# Calculated minimum direct gap and volume per atom of crystals that contain nitrogen

Below are the minimum direct gap and volume per atom of 8 crystals that contain nitrogen. The values are results of r2SCAN+D3(BJ)-ATM calculations carried out with the unnamed code. The mean atomic mass is not a result of the calculations. It follows directly from the chemical formula.

```
crystal            minimum direct gap (eV)  mean atomic mass (u)  volume per atom (Å³)
B2AsN (P-4m2)                          0.2                  27.6                 9.474
H3C8NOF2 (P2_1/c)                      1.1                  11.1                10.108
H2SeC4N (P2_1/c)                       3.0                  17.9                12.435
YSc2N3 (Cmcm)                          0.5                  36.8                12.450
Li5NCl2 (R-3m)                         2.8                  15.0                13.207
Cu3N (ReO3 type)                       0.8                  51.2                13.443
HC4IN (P-1)                            1.5                  27.1                15.245
Ti4BrN4Cl3 (Fmm2)                      0.9                  36.1                17.225
```

With 3.0 eV, H2SeC4N has the largest minimum direct gap in the table, while B2AsN has the smallest, 0.2 eV. Crystals with a larger minimum direct gap mostly have a lower mean atomic mass. This does not hold for H2SeC4N and H3C8NOF2: H2SeC4N has the larger minimum direct gap of the two, 3.0 eV compared with 1.1 eV, while its mean atomic mass of 17.9 u is higher than the 11.1 u of H3C8NOF2.